**Calculated elastic constants C12 for crystals that contain tin**

For 15 crystals that contain tin, elastic constants C12 were computed using r2SCAN in VASP, and the results are collected below. Unlike the other columns, the mean atomic mass needs no calculation, only the formula.

```
crystal             C12 (GPa)  mean atomic mass (u)
HfSnO4 (P-42_1m)       190.49                 60.20
MnPd2Sn (Heusler)      135.09                 96.62
NiAu2Sn (P4/mmm)       130.44                142.84
MnAu2Sn (Heusler)      103.88                141.90
RuSn2 (I4/mcm)          86.88                112.83
Cd3SnO (Pm-3m)          66.92                 94.39
GeSnS2 (P4/mmm)         64.33                 63.86
GeSnTe2 (P4/mmm)        51.45                111.63
Si5Sn3 (P-43m)          47.56                 62.07
Si6GeSn (R3m)           46.34                 44.98
Be2SiSnSb4 (I-4)        38.97                 81.48
SiSn (R-3m)             36.81                 73.40
MgSnPbTe3 (P3m1)        28.05                122.17
Mg3Sn (Cu3Au type)      26.90                 47.91
SnBi (rock salt)        16.00                163.84
```

For these entries, elastic constant C12 and mean atomic mass appear unrelated. Of all entries, HfSnO4 has the highest elastic constant C12 (190.49 GPa) and SnBi the lowest (16.00 GPa).